Using Quantum ESPRESSO 7.5, PBEsol calculations were carried out for 11 point defects in crystals that contain titanium. The table holds their calculated change in volume per atom, distance to the site's neighbours and density of states near the Fermi level.

```
crystal      crystal structure                      defect  change in volume (%)  mean distance to neighbours (Å)  DOS within 0.4 eV of the Fermi level (states/eV per atom)
Ti                         hcp  Hf-doped, cell of 36 atoms                 0.835                           2.9171                                                      1.304
Ti3Au                    Pm-3n                    16.7% Hf                 4.010                           2.9746                                                      1.068
TiTa2Co9                P4/mmm                    11.1% Ni                 0.232                           2.5052                                                      1.030
Ti3Ir2W3                  Pmm2                    16.7% Ta                 0.862                           2.8990                                                      0.707
Ti4WC5                    R-3m                      25% Ag                 3.441                           2.2707                                                      0.445
HfTi2N3                 I4/mmm                      10% Zr                 1.578                           2.2272                                                      0.370
Ti5CN4                    R-3m                      20% Zr                 5.399                           2.2306                                                      0.356
ScTi3N4                   R-3m                    16.7% Nb                 1.568                           2.1859                                                      0.348
Ti3Nb3Al2C4               P3m1                    16.7% Sc                 1.742                           2.1826                                                      0.324
Hf2TiC3                   Immm                     16.7% N                -1.012                           2.2533                                                      0.178
TiC                  rock salt  Hf-doped, cell of 32 atoms                 1.616                           2.2069                                                      0.155
```

The density of states near the Fermi level was highest for Hf-doped Ti, with 1.304 states/eV per atom, and lowest for Hf-doped TiC, with 0.155 states/eV per atom. A higher density of states near the Fermi level tended to go with a larger distance to the site's neighbours. An exception appeared between HfTi2N3 with 10% Zr and Hf2TiC3 with 16.7% N. The density of states near the Fermi level was 0.370 states/eV per atom for HfTi2N3 with 10% Zr and 0.178 states/eV per atom for Hf2TiC3 with 16.7% N, but the distance to the site's neighbours was 2.2272 Å and 2.2533 Å, so the distance to the site's neighbours of HfTi2N3 with 10% Zr was smaller. Averaged over the 5 crystals that contain carbon, the density of states near the Fermi level was 0.292 states/eV per atom, against 0.804 states/eV per atom for the rest.